Computed maximum atomic spin moment and distance to the site's neighbours of selected point defects in crystals that contain selenium

This table gives the maximum atomic spin moment and distance to the site's neighbours of 11 point defects in crystals that contain selenium, as obtained from rVV10 calculations carried out in the unnamed code.

```
crystal     crystal structure                      defect  max. spin moment of an atom (μB)  mean distance to neighbours (Å)
TaMnTe2Se2              P-6m2  Mg-doped, cell of 24 atoms                              2.49                           2.8607
VSe2                CdI2 type   P-doped, cell of 27 atoms                              0.94                           2.3633
GaSe                    P-6m2  Co-doped, cell of 32 atoms                              1.74                           2.3784
InBi3Se6                   Cm  Si-doped, cell of 30 atoms                              0.23                           2.9053
InSe                      R3m  Cr-doped, cell of 28 atoms                              3.87                           2.8135
Sn2SeS                 Pmn2_1                    12.5% Al                              0.19                           2.5018
HgSe                   P3_221  Mn-doped, cell of 24 atoms                              4.23                           2.5302
Mo4Te4Se3S               P3m1  Fe-doped, cell of 48 atoms                              1.95                           2.6737
GeSe                     Pnma                    6.25% Nb                              1.69                           2.6812
TaSe2                P6_3/mmc                     6.25% V                              1.42                           2.5942
HfSe2               CdI2 type  Re-doped, cell of 54 atoms                              1.86                           2.6249
```

At the two ends of the range in maximum atomic spin moment are Mn-doped HgSe, with 4.23 μB, and Sn2SeS with 12.5% Al, with 0.19 μB. In this table, the maximum atomic spin moment and the distance to the site's neighbours show no clear relation to each other.